The following table summarizes calculated longitudinal speed of sound, Poisson's ratio, volume per atom and transverse speed of sound for 11 crystals that contain iron. The calculations employed EAM as implemented in LAMMPS.

| crystal | structure | longitudinal speed of sound (km/s) | Poisson's ratio | volume per atom (Å³) | transverse speed of sound (km/s) |
|---|---|---|---|---|---|
| FeCoNi | Pmc2_1 | 5.098 | 0.35 | 11.2 | 2.5 |
| Fe3Co5 | Pmm2 | 5.730 | 0.35 | 11.3 | 2.8 |
| Fe5CoNi4 | C2/m | 4.951 | 0.34 | 11.3 | 2.4 |
| Fe7Co5Ni2 | P2/m | 5.477 | 0.34 | 11.4 | 2.7 |
| FeCoNiPt | P2/m | 4.376 | 0.38 | 11.6 | 1.9 |
| Fe2Ni4PdPt | Amm2 | 4.589 | 0.36 | 11.9 | 2.1 |
| Fe2Ni4PdPt | Pmmm | 4.595 | 0.35 | 11.9 | 2.2 |
| Fe2Ni2PdPt3 | Pmmm | 4.302 | 0.38 | 12.8 | 1.9 |
| Fe2Pd | C2/c | 4.802 | 0.37 | 12.8 | 2.2 |
| Fe2PdPt | Cmmm | 4.531 | 0.36 | 13.0 | 2.1 |
| FeMo2 | P-3m1 | 5.920 | 0.29 | 14.4 | 3.2 |

The longitudinal speed of sound ranges from 4.302 km/s for Fe2Ni2PdPt3 to 5.920 km/s for FeMo2. A higher longitudinal speed of sound is, for the most part, accompanied by a higher transverse speed of sound. The mean longitudinal speed of sound is 4.479 km/s for the 5 crystals that contain platinum and 5.330 km/s for all others.